**Table of maximum gap near the Fermi level and substitution energy for tellurium-doped crystals**

Listed below are the maximum gap near the Fermi level and substitution energy of 9 tellurium-doped crystals. The numbers come from calculations with r2SCAN as the method and VASP as the code.

```
crystal    crystal structure                      defect  max. gap near the Fermi level (eV)  substitution energy (eV)
SrTiO3                I4/mcm  Te-doped, cell of 40 atoms                                1.06                       8.8
PbTiO3                  P4mm  Te-doped, cell of 40 atoms                                2.20                       3.9
SiC                     P3m1  Te-doped, cell of 40 atoms                                1.66                       7.7
SrLiSb                  Pnma  Te-doped, cell of 24 atoms                                1.11                       0.0
BiAs2S4                   P1  Te-doped, cell of 28 atoms                                1.28                       1.6
Cu2O                   Pn-3m  Te-doped, cell of 24 atoms                                0.43                       1.1
GaN                 wurtzite  Te-doped, cell of 36 atoms                                0.84                       7.1
Th2BrN2Cl             P2_1/m  Te-doped, cell of 24 atoms                                2.41                       3.0
Tl3SbS3                  R3m  Te-doped, cell of 28 atoms                                1.54                       0.5
```

For this set of crystals, knowing the maximum gap near the Fermi level says little about the substitution energy. The largest maximum gap near the Fermi level in this set belongs to Te-doped Th2BrN2Cl (2.41 eV) and the smallest to Te-doped Cu2O (0.43 eV). In these calculations the defects carry no charge. The energies assume that atoms are exchanged with the pure elements.